# A table of density and volume per atom for crystals of space group P6/mmm

The table lists the calculated density and volume per atom of 8 crystals of space group P6/mmm, obtained at the PBE level with VASP 6.6.1. The column of mean atomic masses derived from the formulas, not from the calculations. Because PBE usually overestimates volumes slightly, the densities it gives are usually a little low.

| crystal | density (g/cm³) | volume per atom (Å³) | mean atomic mass (u) |
|---|---|---|---|
| RbNa | 1.1 | 81.6 | 54.23 |
| AlH5 | 1.6 | 5.4 | 5.34 |
| Rb4Sn | 1.9 | 82.4 | 92.12 |
| Cs2H3 | 2.1 | 41.7 | 53.77 |
| Ca3Sn2N | 3.1 | 33.6 | 61.94 |
| TiB4 | 3.8 | 8.1 | 18.22 |
| CsZn2 | 4.1 | 35.5 | 87.89 |
| Al3WB2 | 6.7 | 11.8 | 47.73 |

Among these crystals, Rb4Sn had the largest volume per atom, at 82.4 Å³, and AlH5 the smallest, at 5.4 Å³. The volume per atom and the mean atomic mass tended to go up together in this table. Not every pair followed this tendency. RbNa had the larger volume per atom (81.6 Å³ against 35.5 Å³ for CsZn2), yet its mean atomic mass was lower: 54.23 u against 87.89 u. The expected order also failed to hold for Cs2H3 and Ca3Sn2N. It was Cs2H3 that had the larger volume per atom, 41.7 Å³ against 33.6 Å³, but the mean atomic mass of Cs2H3 was lower, 53.77 u against 61.94 u for Ca3Sn2N. Similar volumes per atom did not mean similar mean atomic masses: RbNa and Rb4Sn had 81.6 Å³ and 82.4 Å³, but 54.23 u and 92.12 u.